## Volume per atom and density of crystals that contain silicon

This table covers volume per atom and density for 9 crystals that contain silicon. The numbers come from calculations. They were run in VASP with r2SCAN0. One column is not computed: the mean atomic mass. It is taken from the formula.

| crystal | volume per atom (Å³) | density (g/cm³) | mean atomic mass (u) |
|---|---|---|---|
| Mg2Si (antifluorite) | 20.942 | 2.03 | 26 |
| SrSiO3 (cubic perovskite) | 9.627 | 5.65 | 33 |
| Mg4SiGe (P4/mmm) | 21.124 | 2.59 | 33 |
| ZnSiSbP (I2_12_12_1) | 22.683 | 4.51 | 62 |
| Li2HgSiSe4 (I-42m) | 23.584 | 4.91 | 70 |
| ZnSiSbAs (I2_12_12_1) | 24.072 | 5.00 | 73 |
| Cu2HgSiSe4 (I-42m) | 22.331 | 6.24 | 84 |
| ZnSiBiSb (I2_12_12_1) | 28.329 | 6.22 | 106 |
| Au2HgSiSe4 (I-42m) | 24.962 | 7.80 | 117 |

A higher mean atomic mass mostly goes with a larger volume per atom. The link is not strict. Not every pair fits. Cu2HgSiSe4 has the higher mean atomic mass, 84 u compared with 70 u for Li2HgSiSe4. Its volume per atom, 22.331 Å³, is smaller than the 23.584 Å³ of Li2HgSiSe4.